A table of Young's modulus, band gap and Debye temperature for crystals of space group P-43m

Calculations with r2SCAN in the unnamed plane-wave code provide the Young's modulus, band gap and Debye temperature of the 9 crystals of space group P-43m gathered in the table below.

| crystal | Young's modulus (GPa) | band gap (eV) | elastic Debye temperature (K) |
|---|---|---|---|
| GeC7 | 744 | 2.64 | 1441.88 |
| Ge3C5 | 450 | 1.33 | 882.86 |
| Zr4NiPd3Sn4 | 169 | 0.42 | 343.94 |
| SiGe7 | 137 | 0.51 | 395.82 |
| YSc3Pt4Bi4 | 124 | 0.00 | 242.76 |
| GaIn3As4 | 82 | 0.21 | 267.23 |
| Ta4GeC3 | 75 | 0.00 | 209.54 |
| FeCu3S4 | 59 | 0.00 | 295.18 |
| Li3NbS4 | 17 | 3.12 | 213.64 |

Comparing the Debye temperature with the Young's modulus, one finds that the two mostly rise together, a higher Debye temperature going with a higher Young's modulus in most of the table. A departure from this tendency is seen for FeCu3S4 and YSc3Pt4Bi4. Of the two, FeCu3S4 has the higher Debye temperature, 295.18 K compared with 242.76 K, whereas its Young's modulus, 59 GPa, is lower than the 124 GPa of YSc3Pt4Bi4. Among these crystals the Debye temperature is highest for GeC7, at 1441.88 K, and lowest for Ta4GeC3, at 209.54 K.